Mean nearest-neighbour distance, elastic constant C13 and elastic constant C11 of crystals of space group P-6m2

This entry holds the mean nearest-neighbour distance, elastic constant C13 and elastic constant C11 of 11 crystals of space group P-6m2, as calculated with PBE+D3(BJ) in the unnamed plane-wave code.

| crystal | mean nearest-neighbour distance (Å) | C13 (GPa) | C11 (GPa) |
|---|---|---|---|
| YNbSe4 | 2.7231 | 22 | 55 |
| GaTlTeSe | 2.6520 | 12 | 58 |
| NbTeS | 2.6393 | 25 | 61 |
| LuNbSe4 | 2.6949 | 21 | 65 |
| Al2TeSe | 2.5466 | 10 | 80 |
| NbReS4 | 2.4247 | -8 | 123 |
| ZrMoS4 | 2.4846 | 9 | 159 |
| TiMoS4 | 2.4091 | 10 | 187 |
| TaNbW2Se4S4 | 2.5000 | 10 | 197 |
| WMoS2O2 | 2.2317 | 13 | 342 |
| Al4B4AsP3N4 | 1.8295 | 0 | 434 |

There is a tendency for mean nearest-neighbour distance and elastic constant C13 to go up together, with some exceptions. The tendency does not hold for Al2TeSe and WMoS2O2. Although Al2TeSe has the larger mean nearest-neighbour distance, 2.5466 Å compared with 2.2317 Å, its elastic constant C13 of 10 GPa is lower than the 13 GPa of WMoS2O2. NbReS4 and TiMoS4 have nearly the same mean nearest-neighbour distance (2.4247 Å and 2.4091 Å), but their elastic constants C13 differ clearly, -8 GPa against 10 GPa. Of all entries, NbTeS shows the highest elastic constant C13 (25 GPa) and NbReS4 the lowest (-8 GPa).